The following table contains calculated mean nearest-neighbour distance and band gap for 13 crystals of two elements. The calculations were done with r2SCAN+D3(BJ) in VASP 6.6.1. The mean atomic mass follows from the formula alone and is not a result of the calculations.

| crystal | structure | mean atomic mass (u) | mean nearest-neighbour distance (Å) | band gap (eV) |
|---|---|---|---|---|
| LaTe2 | Pmmn | 131.37 | 3.282 | 0.000 |
| BaAu5 | P6/mmm | 187.03 | 2.895 | 0.000 |
| BiS2 | P6_3/mmc | 91.03 | 2.796 | 0.000 |
| CaGe2 | CdI2 type | 61.78 | 2.690 | 0.000 |
| Sb2Se3 | Pnma | 96.09 | 2.647 | 1.084 |
| ScCl | R-3m | 40.20 | 2.572 | 0.000 |
| SnP | R-3m | 74.84 | 2.531 | 0.000 |
| WS2 | R3m | 82.65 | 2.405 | 1.154 |
| Ga2S3 | R-3m | 47.13 | 2.391 | 0.505 |
| SbP5 | Cm | 46.10 | 2.277 | 0.407 |
| SiP2 | Pbam | 30.01 | 2.241 | 1.349 |
| Cu2O3 | Pn-3m | 35.02 | 2.005 | 0.000 |
| BN | wurtzite | 12.41 | 1.559 | 5.709 |

Of the crystals in the table, LaTe2 has the largest mean nearest-neighbour distance (3.282 Å) and BN the smallest (1.559 Å). The mean nearest-neighbour distance and the mean atomic mass mostly rise together in this table: a larger mean nearest-neighbour distance usually goes with a higher mean atomic mass.

For CaGe2 and WS2, the trend is reversed: CaGe2 has the larger mean nearest-neighbour distance of the two (2.690 Å and 2.405 Å), but the mean atomic mass of CaGe2 (61.78 u) is lower than that of WS2 (82.65 u). Another exception concerns ScCl and Ga2S3. Although the mean nearest-neighbour distance of ScCl is larger (2.572 Å compared with 2.391 Å), its mean atomic mass (40.20 u) is lower than that of Ga2S3 (47.13 u).